Table of elastic constant C33 and volume per atom for crystals of four elements

Calculations with MACE-MPA-0 in MACE 0.3.16 were carried out for 19 crystals of four elements, and the resulting elastic constant C33 and volume per atom are collected below.

```
crystal             C33 (GPa)  volume per atom (Å³)
InCu2Au2Bi (I4mm)         104                 19.71
InAgAuPd (R-3m)           178                 18.06
LaSc2AlO6 (R32)           177                 12.72
Al4AsP3O16 (I-4)           59                 16.59
Na3Ag3I2O2 (P-4m2)         63                 20.53
AlGaSbAs (R3m)            107                 26.80
Sc2Al3InN6 (P3m1)         241                 12.73
BaCaTa2O6 (P4/mmm)        333                 13.54
NiCu3Ag2Sn2 (R3m)         117                 16.00
ScCoBC (P4mm)             350                 10.65
TiMnAsP (P3m1)            133                 15.52
Mg2HfSiO6 (R3)            236                 10.26
Ga2CuAuO4 (P-6m2)         337                 12.08
KAlGeO4 (P6_3)            160                 16.10
BaGaGeH (P3m1)             54                 21.64
La4ZrSi2O12 (R-3)         234                 12.01
TiNbAl3Co3 (R-3m)         268                 13.61
Ba2TaAlO6 (P4/mmm)        191                 13.39
Y2Ni3SbCl (R3m)            97                 18.78
```

A larger volume per atom mostly goes with a lower elastic constant C33. An exception is seen for AlGaSbAs and Al4AsP3O16: AlGaSbAs has the larger volume per atom of the two (26.80 Å³ against 16.59 Å³), yet its elastic constant C33 is higher (107 GPa against 59 GPa). Among the 3 crystals that contain gallium, the volume per atom averages 20.17 Å³, against 15.01 Å³ among the others. For BaCaTa2O6 (13.54 Å³) and Ba2TaAlO6 (13.39 Å³), the volume per atom is nearly the same, whereas the elastic constant C33 is 333 GPa for the former and 191 GPa for the latter.